For 16 crystals of space group Fm-3m, the table gives the maximum zone-centre phonon frequency without LO shift and effective electron mass as calculated with PBE. The calculations were run in VASP.

```
crystal    max. phonon at Γ, no LO shift (cm⁻¹)  electron mass (mₑ)
CaPb2TeO6                                748.80                0.35
Ba2MgTeO6                                682.54                0.33
Cs3Sb                                     64.93                0.15
Cs2NaBiF6                                426.47                2.71
SrPb2TeO6                                747.94                0.35
ZrTiGe2O6                                857.26                0.28
RbKCa2F6                                 463.24                0.54
NaLaSn2O6                                812.89                0.20
Ag2SiF6                                  683.26                0.50
Cs2PdCl6                                 316.83                1.11
Ba2TaAlO6                                743.19                0.89
Ba2CaMoO6                                776.29                0.88
K2PdCl6                                  328.10                0.73
BiF3                                     330.67                0.56
Na2SnCl6                                 304.24                0.46
Rb2SnCl6                                 285.98                0.58
```

Knowing the effective electron mass of a crystal in this set says little about its maximum zone-centre phonon frequency without LO shift. If only the 3 crystals that contain caesium are considered, the mean effective electron mass is 1.32 mₑ. The remaining crystals give a mean of 0.51 mₑ.